**Minimum direct gaps for crystals of space group Pa-3**

I calculated the minimum direct gaps of 15 crystals of space group Pa-3 with PBEsol, using FLEUR, and put the results in the table below. I didn't compute the mean atomic mass. It is simply worked out from the formula.

| crystal | minimum direct gap (eV) | mean atomic mass (u) |
|---|---|---|
| TiO2 | 1.8 | 26.62 |
| RuSe2 | 0.5 | 86.34 |
| PtAs2 | 1.0 | 114.97 |
| MgF2 | 6.9 | 20.77 |
| SnO2 | 0.9 | 50.24 |
| MgTe2 | 1.0 | 93.17 |
| PtP2 | 1.6 | 85.68 |
| RuS2 | 0.8 | 55.06 |
| GeO2 | 1.2 | 34.88 |
| AlAs | 0.3 | 50.95 |
| GaP | 0.2 | 50.35 |
| AlP | 1.1 | 28.98 |
| HfO2 | 4.4 | 70.16 |
| MgSe2 | 1.7 | 60.75 |
| FeS2 | 0.3 | 39.99 |

As far as I can tell, the minimum direct gap doesn't follow the mean atomic mass here, in either direction.